Calculated Poisson's ratio, density, linear thermal expansion coefficient at 300 K and lattice parameter a of crystals with the bcc structure

This table covers 6 crystals with the bcc structure. For each of them it gives the Poisson's ratio, density, linear thermal expansion coefficient at 300 K and lattice parameter a. The values come from PBE calculations run in VASP 6.6.1. The volumes here come from PBE. They are usually slightly larger than measured, so the densities are slightly too low.

<table>
<tr><th>crystal</th><th>Poisson's ratio</th><th>density (g/cm³)</th><th>linear thermal expansion at 300 K (×10⁻⁶/K)</th><th>a (Å)</th></tr>
<tr><td>V</td><td>0.4101</td><td>6.3</td><td>8.7</td><td>3.00</td></tr>
<tr><td>Mo</td><td>0.3045</td><td>10.1</td><td>5.4</td><td>3.16</td></tr>
<tr><td>W</td><td>0.2914</td><td>18.9</td><td>4.6</td><td>3.19</td></tr>
<tr><td>Ta</td><td>0.3502</td><td>16.4</td><td>7.1</td><td>3.32</td></tr>
<tr><td>Nb</td><td>0.4136</td><td>8.4</td><td>7.7</td><td>3.32</td></tr>
<tr><td>Li</td><td>0.3586</td><td>0.6</td><td>38.8</td><td>3.43</td></tr>
</table>

Sorted by linear thermal expansion coefficient at 300 K, the table starts with W at 4.6 ×10⁻⁶/K. It ends with Li at 38.8 ×10⁻⁶/K. Where the linear thermal expansion coefficient at 300 K is larger, the density is mostly lower. Ta and Mo go against this tendency. Ta has the larger linear thermal expansion coefficient at 300 K, 7.1 ×10⁻⁶/K against 5.4 ×10⁻⁶/K. Yet its density is higher, 16.4 g/cm³ against 10.1 g/cm³.